### Calculated transverse speed of sound, Poisson's ratio and mean nearest-neighbour distance of crystals that contain magnesium

The transverse speed of sound, Poisson's ratio and mean nearest-neighbour distance of 14 crystals that contain magnesium are listed in the table below. All values were calculated with PET-OMAD-S in UPET 0.3.1.

```
crystal,structure,transverse speed of sound (km/s),Poisson's ratio,mean nearest-neighbour distance (Å)
MgBe7,P-6m2,6.441,0.174,2.27
MgTiAl2N4,P-6m2,4.995,0.298,1.93
MgTiO3,R-3,4.721,0.279,1.90
Mg3ZnGe2O8,R-3m,4.384,0.271,1.87
Mg6WSO12,R-3,4.129,0.277,1.86
MgSnN2,P3m1,3.431,0.290,2.05
MgGeP2,I-42d,3.157,0.306,2.38
MgCdO2,I-42d,2.464,0.373,2.03
MgNiBi,half-Heusler,2.225,0.262,2.68
MgAg3,Cu3Au type,2.071,0.320,2.88
MgHf2Nb,Pmm2,1.959,0.323,2.99
Mg4TeSe2S,Amm2,1.919,0.376,2.54
MgZn2Te3,I-4m2,1.894,0.318,2.66
MgZnCd2Te4,Pm,1.675,0.338,2.72
```

An inverse relation between transverse speed of sound and mean nearest-neighbour distance is seen: the crystals with a higher transverse speed of sound mostly show a smaller mean nearest-neighbour distance. One deviation is seen for MgBe7 compared with Mg6WSO12: the transverse speed of sound is higher for MgBe7 (6.441 km/s) than for Mg6WSO12 (4.129 km/s), whereas the mean nearest-neighbour distance of MgBe7 (2.27 Å) is larger than that of Mg6WSO12 (1.86 Å). The tendency is also broken by MgAg3 and MgZn2Te3. The transverse speed of sound of MgAg3 (2.071 km/s) is higher than that of MgZn2Te3 (1.894 km/s), but the mean nearest-neighbour distance of MgAg3 (2.88 Å) is larger than the 2.66 Å reported for MgZn2Te3. The mean nearest-neighbour distance is largest for MgHf2Nb (2.99 Å) and smallest for Mg6WSO12 (1.86 Å).